Each of the 8 point defects in crystals that contain iridium in this table has its density of states near the Fermi level, change in volume per atom and distance to the site's neighbours from a PBE calculation run in VASP.

<table>
<tr><th>crystal</th><th>crystal structure</th><th>defect</th><th>DOS within 0.4 eV of the Fermi level (states/eV per atom)</th><th>change in volume (%)</th><th>mean distance to neighbours (Å)</th></tr>
<tr><td>Ti3IrSi4</td><td>Pm</td><td>6.25% Ga</td><td>0.574</td><td>0.549</td><td>2.639</td></tr>
<tr><td>ScIr2</td><td>cubic Laves</td><td>Zr-doped, cell of 24 atoms</td><td>0.809</td><td>0.084</td><td>3.103</td></tr>
<tr><td>Co3Ir</td><td>P6_3/mmc</td><td>Zn-doped, cell of 24 atoms</td><td>1.284</td><td>−0.190</td><td>2.567</td></tr>
<tr><td>PtIrSi2</td><td>P2_1/m</td><td>12.5% Ga</td><td>0.189</td><td>0.865</td><td>2.582</td></tr>
<tr><td>NiPtIr2Si4</td><td>Pm</td><td>25% Ga</td><td>0.318</td><td>2.535</td><td>2.600</td></tr>
<tr><td>Ir</td><td>fcc</td><td>Zn-doped, cell of 27 atoms</td><td>1.004</td><td>−0.075</td><td>2.739</td></tr>
<tr><td>PtIrO4</td><td>P-42_1m</td><td>Cl-doped, cell of 24 atoms</td><td>0.594</td><td>4.682</td><td>2.228</td></tr>
<tr><td>Al4CuIr</td><td>I422</td><td>Ga-doped, cell of 24 atoms</td><td>0.397</td><td>1.453</td><td>2.661</td></tr>
</table>

Crystals with a larger change in volume per atom tend to have a lower density of states near the Fermi level. Cl-doped PtIrO4 and PtIrSi2 with 12.5% Ga do not fit the pattern. The change in volume per atom of Cl-doped PtIrO4, 4.682 %, is larger than that of PtIrSi2 with 12.5% Ga, 0.865 %, but its density of states near the Fermi level is higher: 0.594 states/eV per atom versus 0.189 states/eV per atom.